### Crystals that contain aluminium: calculated minimum direct gap and shear modulus

Below are 12 crystals that contain aluminium. For each one, VASP calculations at the PBEsol level give the minimum direct gap and shear modulus shown.

```
crystal,structure,minimum direct gap (eV),shear modulus (GPa)
AlAuTe2,I-42d,0.24,19.9
ZnAlSbTe,R3m,1.07,26.2
Al4GaSb2As3,I-4m2,0.64,34.8
AlGaTlP3,P3m1,0.51,39.4
Al3In2P5,Imm2,1.53,39.9
Al4GaAs3P2,I-4m2,1.43,42.8
AlIn3N4,Pm,0.36,64.8
ScAl2InN4,P-42m,2.60,69.1
AlGaCu2O4,P-3m1,2.12,70.6
AlGaCO,P6_3mc,0.71,91.6
AlN,P6_3/mmc,3.34,123.8
Al2GaN3,I4/mmm,3.45,195.6
```

Al2GaN3 has the highest shear modulus in the table, 195.6 GPa, and AlAuTe2 has the lowest, 19.9 GPa. You can see a tendency for the minimum direct gap to be larger where the shear modulus is higher. The tendency breaks for AlIn3N4 and ZnAlSbTe. With 64.8 GPa against 26.2 GPa, the shear modulus of AlIn3N4 is higher, yet its minimum direct gap (0.36 eV) is smaller than that of ZnAlSbTe (1.07 eV). Averaged over the 4 crystals that contain nitrogen, the shear modulus comes to 113.3 GPa. The other crystals give a mean of 45.6 GPa.